Crystals of three elements: bulk modulus, transverse speed of sound, Young's modulus and longitudinal speed of sound

This entry collects calculated values of the bulk modulus, transverse speed of sound, Young's modulus and longitudinal speed of sound for 12 crystals of three elements. All calculations were carried out in UPET at the PET-OMat-S level.

```
crystal   structure  bulk modulus (GPa)  transverse speed of sound (km/s)  Young's modulus (GPa)  longitudinal speed of sound (km/s)
TaNbBi2        Imm2                 110                              1.73                     99                               3.598
VFeAs2        P-3m1                 127                              2.78                    145                               5.299
Mn6FeNi        Pm-3                 122                              3.31                    223                               5.390
NbZn2Ni9     P4/mmm                 181                              2.98                    207                               5.679
ZrHfSi2      Pmc2_1                 144                              3.38                    221                               5.809
MnCo6O8       Fm-3m                 145                              3.28                    161                               6.312
TiNbSi2        Pmm2                 144                              3.39                    160                               6.519
TiCrH          Amm2                 169                              3.62                    191                               6.927
Si6Ge3C          Cm                  87                              4.22                    149                               6.996
Mn4BC        P4/mcc                 248                              3.62                    267                               7.044
FeCoB          Amm2                 234                              3.85                    299                               7.045
Zr3CN2         C2/m                 234                              4.64                    372                               7.894
```

The highest bulk modulus in the table belongs to Mn4BC (248 GPa), the lowest to Si6Ge3C (87 GPa). For most pairs of crystals in the table, the one with the higher Young's modulus also has the higher bulk modulus. One departure from this pattern concerns Mn6FeNi and MnCo6O8. The Young's modulus of Mn6FeNi is higher (223 GPa against 161 GPa), while its bulk modulus is lower (122 GPa against 145 GPa).